This table contains 11 point defects in crystals that contain bismuth. For each, the maximum atomic spin moment and maximum shift of a host atom were calculated with r2SCAN in the unnamed code.

| crystal | crystal structure | defect | max. spin moment of an atom (μB) | max. shift of a host atom (Å) |
|---|---|---|---|---|
| BiFeO3 | R3c | Bi vacancy, cell of 29 atoms | 3.718 | 0.348 |
| Ba2FeBiO6 | Fm-3m | H interstitial, cell of 31 atoms | 3.231 | 0.381 |
| MoBiF6 | R-3 | Mo-on-Bi antisite, cell of 32 atoms | 2.058 | 0.284 |
| LiBiO3 | R-3 | Bi vacancy, cell of 39 atoms | 0.748 | 0.351 |
| SiBiTe3 | – | Te-on-Bi antisite, sheet, cell of 30 atoms | 0.395 | 0.031 |
| LaPtBi | half-Heusler | B interstitial, cell of 25 atoms | 0.324 | 0.141 |
| NbIr2BiS8 | – | Ir vacancy (site 2 of 2), sheet, cell of 35 atoms | 0.257 | 0.601 |
| Li3BiO4 | P2/c | Li vacancy (site 2 of 3), cell of 31 atoms | 0.189 | 0.261 |
| KBiS2 | R-3m | Bi vacancy, cell of 27 atoms | 0.159 | 0.223 |
| Ba2TaBiO6 | R-3 | Ta-on-Ba antisite, cell of 40 atoms | 0.083 | 0.906 |
| LaNiBi | half-Heusler | Bi vacancy, cell of 23 atoms | 0.037 | 0.228 |

The Bi vacancy in BiFeO3 shows the largest maximum atomic spin moment in the table, 3.718 μB. The smallest maximum atomic spin moment, 0.037 μB, belongs to the Bi vacancy in LaNiBi. Ordering the crystals by maximum shift of a host atom gives no recognisable order in the maximum atomic spin moment.